## Crystals that contain bismuth: Poisson's ratio and Young's modulus

Values of Poisson's ratio and Young's modulus for 13 crystals that contain bismuth follow. They were calculated with SevenNet-0 in SevenNet 0.13.0.

| crystal | structure | Poisson's ratio | Young's modulus (GPa) |
|---|---|---|---|
| ScRuBi2O6 | R3 | 0.3233 | 93.82 |
| Al3BiO6 | R3 | 0.2760 | 214.18 |
| Sn2BiSbO7 | Imma | 0.3151 | 172.24 |
| La2AlBiO6 | R-3 | 0.3808 | 89.74 |
| K2NbBiO6 | P4/mmm | 0.2089 | 189.92 |
| AlInBiAs | Pm | 0.3637 | 34.16 |
| Li3Bi | Fm-3m | 0.3738 | 22.24 |
| In4Bi3As | P-43m | 0.3656 | 26.89 |
| Li2Pt4BiAsO8 | P4mm | 0.3571 | 63.42 |
| KBa4Bi3O | I4/mcm | 0.2799 | 30.52 |
| LiMgBi | half-Heusler | 0.4090 | 17.78 |
| TaSn2BiO6 | R-3 | 0.3494 | 67.15 |
| Ba2SrCaAg4Bi4 | C2/m | 0.3236 | 34.96 |

As the Poisson's ratio rises, the Young's modulus mostly falls. La2AlBiO6 is an exception: its Poisson's ratio is higher than that of KBa4Bi3O (0.3808 against 0.2799), yet its Young's modulus is higher (89.74 GPa against 30.52 GPa).